For 9 elemental crystals, this entry gives density and volume per atom as obtained from HSE06 calculations in VASP.

| crystal | density (g/cm³) | volume per atom (Å³) |
|---|---|---|
| Na (hcp) | 1.0 | 37.81 |
| Ca (I4/mmm) | 1.5 | 44.41 |
| Cs (fcc) | 1.8 | 123.10 |
| Cs (bcc) | 1.8 | 122.48 |
| Al (Pm-3m) | 2.3 | 19.85 |
| Si (Cmmm) | 3.1 | 15.01 |
| Zn (bcc) | 7.0 | 15.43 |
| Hf (bcc) | 13.6 | 21.87 |
| Os (hcp) | 22.8 | 13.88 |

Between Na, at 1.0 g/cm³, and Os, at 22.8 g/cm³, lie all other densities of the table. A larger volume per atom goes, on the whole, with a lower density. Against the trend, Cs (fcc) combines a larger volume per atom than Na (123.10 Å³ versus 37.81 Å³) with a higher density (1.8 g/cm³ versus 1.0 g/cm³). The higher density of Cs (fcc) compared with Na, despite its larger volume per atom, comes from the mean atomic mass, which is 132.91 u for Cs (fcc) and 22.99 u for Na. Since density is this mass divided by the volume per atom, the mass difference decides the result.